The following entries cover 9 point defects in crystals that contain copper. Their distance to the site's neighbours and change in volume per atom are calculated values, obtained with PBE in Quantum ESPRESSO 7.5.

| crystal | crystal structure | defect | mean distance to neighbours (Å) | change in volume (%) |
|---|---|---|---|---|
| CuAgHgI4 | P222 | Sb-doped, cell of 28 atoms | 3.00 | 3.220 |
| SrCu2Sb2 | P4/nmm | 12.5% Au | 2.86 | 2.171 |
| Al2CuAg | P2/m | 25% Ge, +2.4% biaxial strain in the (001) plane | 2.83 | 1.369 |
| GaInCu2O4 | Pnnm | 6.25% Cl | 2.55 | 3.774 |
| AlCuRu | half-Heusler | Ga-doped, cell of 24 atoms | 2.46 | 0.038 |
| LaCuSO | P4/nmm | 12.5% As | 2.44 | 1.316 |
| CuInS2 | I-42d | Mn-doped, cell of 32 atoms | 2.39 | 1.718 |
| CuSbS2 | Pnma | 12.5% Zn | 2.36 | 0.683 |
| Cu2O | Cmme | 25% N, +2.4% biaxial strain in the (110) plane | 1.83 | -1.154 |

There is a general tendency for the change in volume per atom to be larger in crystals with a larger distance to the site's neighbours. The tendency does not hold for SrCu2Sb2 with 12.5% Au and GaInCu2O4 with 6.25% Cl. With a distance to the site's neighbours of 2.86 Å, SrCu2Sb2 with 12.5% Au exceeds GaInCu2O4 with 6.25% Cl (2.55 Å), while its change in volume per atom of 2.171 % is smaller than the 3.774 % of GaInCu2O4 with 6.25% Cl. Of the crystals listed, Sb-doped CuAgHgI4 has the largest distance to the site's neighbours, at 3.00 Å, and Cu2O with 25% N the smallest, at 1.83 Å. Averaged over the 3 crystals that contain oxygen, the distance to the site's neighbours is 2.27 Å. The remaining crystals average 2.65 Å.